### Computed volume per atom, formation energy and band gap on the k-point mesh of selected crystals of space group C2/c

Listed here are the volume per atom, formation energy and band gap on the k-point mesh of 18 crystals of space group C2/c, as obtained from PBE+U calculations run in VASP. Gaps under 0.1 eV are given as zero.

```
crystal     volume per atom (Å³)  formation energy (eV/atom)  gap on the k-point mesh (eV)
MnB2O4                       8.7                      -2.614                          4.30
EuPt2B2                     15.5                      -0.603                          0.00
Nb2Mn3O8                    13.6                      -2.591                          2.87
MgFeF5                      12.8                      -3.132                          3.81
Ba3MnSb2O9                  15.2                      -2.582                          1.74
Ba2MnO3                     18.5                      -2.623                          2.46
SrV4O7                      15.9                      -2.561                          1.32
NaV2InO6                    16.3                      -2.182                          1.69
Cs4Ni2O5                    22.8                      -1.280                          1.73
LiMnAgO2                    12.8                      -1.414                          0.80
CrNiBi2O6                   12.3                      -1.665                          0.34
VAgF4                       15.5                      -2.556                          1.99
CaTaCrO5                    13.7                      -2.976                          1.47
NaCrSn2O6                   13.1                      -2.060                          1.87
NaNiCu2F7                   12.3                      -2.172                          0.63
VMnFeO4                     11.5                      -2.084                          0.86
Eu3Ga2As4                   27.0                      -0.867                          0.34
CoSeO4F                     13.1                      -1.305                          1.23
```

On the whole, a higher formation energy goes together with a smaller band gap on the k-point mesh in this table. The tendency does not hold for Cs4Ni2O5 and NaNiCu2F7. With -1.280 eV/atom against -2.172 eV/atom, Cs4Ni2O5 has the higher formation energy, but with 1.73 eV against 0.63 eV, its band gap on the k-point mesh is larger.

Calculations of this kind do not show whether all of these crystals can be made, and some of them exist only on paper.